Below you will find 15 crystals with the fcc structure. Their lattice parameter a and elastic constant C11 were calculated with PET-MAD-S 1.6, and UPET was the program used.

| crystal | a (Å) | C11 (GPa) |
|---|---|---|
| Cu | 3.579 | 164.2 |
| Ru | 3.788 | 381.2 |
| Re | 3.892 | 517.7 |
| Pd | 3.905 | 199.1 |
| Al | 3.994 | 115.2 |
| Ag | 4.118 | 107.1 |
| Ti | 4.139 | 94.6 |
| Au | 4.146 | 140.4 |
| Cd | 4.401 | 78.5 |
| Zr | 4.555 | 75.5 |
| Sc | 4.665 | 58.4 |
| Sb | 4.769 | 40.1 |
| Lu | 4.835 | 50.8 |
| Y | 5.106 | 50.5 |
| Ca | 5.567 | 23.9 |

As a general pattern, the lattice parameter a tends to be smaller where the elastic constant C11 is higher. Some crystals may not follow it. Looking closely, Re and Cu do not fit the pattern. The elastic constant C11 is 517.7 GPa for Re and 164.2 GPa for Cu, while the lattice parameter a is 3.892 Å for Re and 3.579 Å for Cu, so the lattice parameter a of Re is larger.